The maximum zone-centre phonon frequency without LO shift, formation energy and volume per atom shown in the table for 11 crystals of space group F-43m that contain ruthenium are not measured but computed, using SevenNet-l3i5 as implemented in SevenNet.

```
crystal     max. phonon at Γ, no LO shift (cm⁻¹)  formation energy (eV/atom)  volume per atom (Å³)
MgZrRuSn                                   190.9                     −0.1773                  19.2
MgZrInRu                                   233.5                     −0.1659                  19.1
MgZrAlRu                                   314.7                     −0.2807                  17.3
MgZrZnRu                                   262.9                     −0.2641                  17.1
CaRuPbBiO6                                 704.8                     −1.2481                  14.8
Fe2RuSn                                    208.1                      0.0437                  14.6
BaCaInRuO6                                 777.4                     −1.8111                  13.8
CaZrRuPbO6                                 842.5                     −2.0250                  13.4
BaCaGaRuO6                                 728.4                     −1.9067                  12.6
CoNi2Ru                                    241.8                      0.1848                  11.6
BaCaRuBO6                                  649.1                     −1.5846                  11.0
```

A general trend links the two properties, in that a higher maximum zone-centre phonon frequency without LO shift usually comes with a lower formation energy. CoNi2Ru and MgZrRuSn run against this tendency. CoNi2Ru has the higher maximum zone-centre phonon frequency without LO shift (241.8 cm⁻¹ against 190.9 cm⁻¹), while its formation energy of 0.1848 eV/atom is higher than the −0.1773 eV/atom of MgZrRuSn.

A mean formation energy of −1.7151 eV/atom is found for the 5 crystals that contain calcium, against −0.1099 eV/atom for all the rest. CoNi2Ru stands out with a formation energy of 0.1848 eV/atom, the highest in the table, while the formation energy of CaZrRuPbO6, at −2.0250 eV/atom, is the lowest. Calculations like these leave open whether every crystal listed here can be made. Some of them exist only on paper.